Calculated values of volume per atom and Fermi velocity follow for 10 crystals of two elements. Method: r2SCAN. Program: unnamed code.

| crystal | structure | volume per atom (Å³) | mean Fermi velocity (×10⁵ m/s) |
|---|---|---|---|
| HfTi3 | Imm2 | 18.6 | 3.06 |
| AuSn | P2_1/m | 22.2 | 10.56 |
| GaSb | rock salt | 23.7 | 11.59 |
| AlAg | P4/nmm | 16.5 | 9.04 |
| Cu2Sn | I4/mmm | 15.5 | 11.47 |
| ZrSe2 | fluorite | 23.8 | 3.21 |
| TiAl2 | P-3m1 | 16.4 | 3.98 |
| In2Ir | antifluorite | 21.4 | 8.62 |
| ThCo2 | P6/mmm | 17.6 | 1.46 |
| Si2Sn | I4/mmm | 19.6 | 12.42 |

Of the crystals listed, Si2Sn has the highest Fermi velocity (12.42 ×10⁵ m/s). The lowest belongs to ThCo2 (1.46 ×10⁵ m/s). The Fermi velocity and the volume per atom appear unrelated across this table. The 3 crystals that contain tin have a mean Fermi velocity of 11.48 ×10⁵ m/s. The others average 5.85 ×10⁵ m/s.